### Calculated density of states near the Fermi level and volume per atom of crystals that contain oxygen

For 8 crystals that contain oxygen, the table gives density of states near the Fermi level and volume per atom as calculated with PBEsol in ABINIT 10.8.3.

| crystal | DOS within 0.2 eV of the Fermi level (states/eV per atom) | volume per atom (Å³) |
|---|---|---|
| LiTiO2 (I4_1/amd) | 0.293 | 8.454 |
| Ga2CO (P-6m2) | 0.088 | 11.595 |
| NbO2 (rutile) | 0.509 | 11.641 |
| K2ZrRuO6 (Fm-3m) | 0.483 | 12.636 |
| Sc3O (P6_322) | 1.416 | 17.260 |
| Sc6Al2O (Fm-3m) | 0.942 | 18.579 |
| La3SnO (Pm-3m) | 0.955 | 24.810 |
| La3InO (Pm-3m) | 0.640 | 25.149 |

Of all entries, Sc3O has the highest density of states near the Fermi level (1.416 states/eV per atom) and Ga2CO the lowest (0.088 states/eV per atom). As a rule, where the volume per atom is larger, the density of states near the Fermi level is higher too. Compare La3InO with Sc3O: volume per atom 25.149 Å³ against 17.260 Å³, density of states near the Fermi level 0.640 states/eV per atom against 1.416 states/eV per atom. The volume per atom of La3InO is larger, and still its density of states near the Fermi level is lower.